Maximum shift of a host atom, maximum gap near the Fermi level and defect formation energy of point defects in crystals that contain calcium

This table records the maximum shift of a host atom, maximum gap near the Fermi level and defect formation energy obtained for 10 point defects in crystals that contain calcium. All values were calculated with PBE in the unnamed code.

```
crystal,crystal structure,defect,max. shift of a host atom (Å),max. gap near the Fermi level (eV),defect formation energy (eV)
Ca2Be4As3P,Cm,"P-on-As antisite (site 3 of 3), cell of 50 atoms",0.1,0.6,-0.316
CaZnPI,R3m,"Ca-on-Zn antisite, cell of 28 atoms",0.1,1.5,-2.260
SrCa2F6,I4/mmm,"Sr vacancy, cell of 35 atoms",0.1,6.9,13.383
CsCaCl3,Cmmm,"Ca vacancy, −1.5% biaxial strain in the (110) plane, cell of 29 atoms",0.2,5.4,9.712
CaTe,rock salt,"Cu interstitial, cell of 33 atoms",0.2,1.3,1.632
CaGe2O5,P-1,"O vacancy (site 2 of 5), cell of 31 atoms",0.3,2.0,3.385
Ba2CaMoO6,I4/m,"Ba vacancy, cell of 39 atoms",0.3,2.2,8.040
Ca3PbF8,P4/mmm,"Ca vacancy (site 2 of 2), cell of 23 atoms",0.7,3.0,10.949
CaF2,fluorite,"O interstitial, cell of 25 atoms",1.7,3.4,3.376
Ca2Mg4AsN3,Cm,"Ca interstitial, cell of 51 atoms",1.8,0.4,2.191
```

The O vacancy in CaGe2O5 and the O interstitial in CaF2 had nearly the same defect formation energy (3.385 eV and 3.376 eV), but their maximum shift of a host atom differed clearly (0.3 Å against 1.7 Å). No clear relation between defect formation energy and maximum shift of a host atom was seen in this table. Defect energies were given for neutral defects, with atoms exchanged with the pure elements.